Calculations with PET-OMat-S in UPET gave the density and mean nearest-neighbour distance listed here. The table holds 8 crystals that contain oxygen. Mean atomic mass comes from the formula alone. No calculation is needed.

| crystal | density (g/cm³) | mean nearest-neighbour distance (Å) | mean atomic mass (u) |
|---|---|---|---|
| RhIrO4 (Cmmm) | 9.19 | 1.97 | 59.85 |
| TaInO4 (P2/c) | 7.95 | 1.98 | 59.96 |
| HfTiTaNbO8 (Cmm2) | 7.21 | 2.03 | 52.35 |
| Pd2SiO4 (spinel) | 6.29 | 1.84 | 43.56 |
| ScAgO2 (P6_3/mmc) | 5.42 | 2.10 | 46.21 |
| VCu3O4 (I-42m) | 5.30 | 1.89 | 38.20 |
| YCrO4 (I4_1/a) | 4.70 | 1.84 | 34.15 |
| ZrHfTi2O8 (Pm) | 3.59 | 1.91 | 41.12 |

As a rule, a higher mean atomic mass comes with a larger mean nearest-neighbour distance. The rule is not strict. RhIrO4 and ScAgO2 are one exception. The mean atomic mass of RhIrO4 is higher (59.85 u against 46.21 u). But its mean nearest-neighbour distance is smaller (1.97 Å against 2.10 Å).